### Volume per atom and lattice parameter b across crystals of space group Pm that contain selenium

For 17 crystals of space group Pm that contain selenium, the table gives the volume per atom and lattice parameter b as PBE+D3(BJ) calculations in VASP yield them. The calculations play no part in the mean atomic mass, which the formula already gives.

```
crystal	mean atomic mass (u)	volume per atom (Å³)	b (Å)
GaIn3TeSe3	97.34	29.40	4.0459
Al2Ga2In4Se5S3	71.48	25.80	3.8186
Sn4Te2SeS5	80.78	25.23	3.7587
W4Te7Se	142.29	24.15	3.4607
GaGeSnSb3Se8	89.87	24.13	3.8998
W3SnTe5Se3	128.76	23.99	3.4284
Sb8SeS11	70.29	23.65	3.8528
TaSnSe2S2	86.95	23.13	3.5878
HfSeS	96.51	22.92	3.6588
Nb4Te3Se2S3	84.05	21.65	3.3983
Pt4Te3Se4S	125.92	21.06	3.8688
W2Mo2TeSe7	103.33	20.39	3.3083
ReW2MoSe8	106.80	20.25	3.2498
Nb2W2Te2SeS5	87.33	20.23	3.2660
VWMo2Se8	88.20	19.57	3.2673
W3SnSe2S6	85.04	19.39	3.2672
ZrHfSe3O3	69.33	18.35	3.3170
```

GaIn3TeSe3 has the largest lattice parameter b in the table, 4.0459 Å, and ReW2MoSe8 the smallest, 3.2498 Å. A larger volume per atom usually goes with a larger lattice parameter b, although the trend is not strict. W4Te7Se and Pt4Te3Se4S run against this trend: W4Te7Se has the larger volume per atom (24.15 Å³ against 21.06 Å³), yet its lattice parameter b is smaller, 3.4607 Å against 3.8688 Å. A mean lattice parameter b of 3.9214 Å characterizes the 3 crystals that contain gallium, while the remaining crystals average 3.4779 Å. Some of these crystals exist only on paper, and calculations of this kind do not show whether all of them can be made.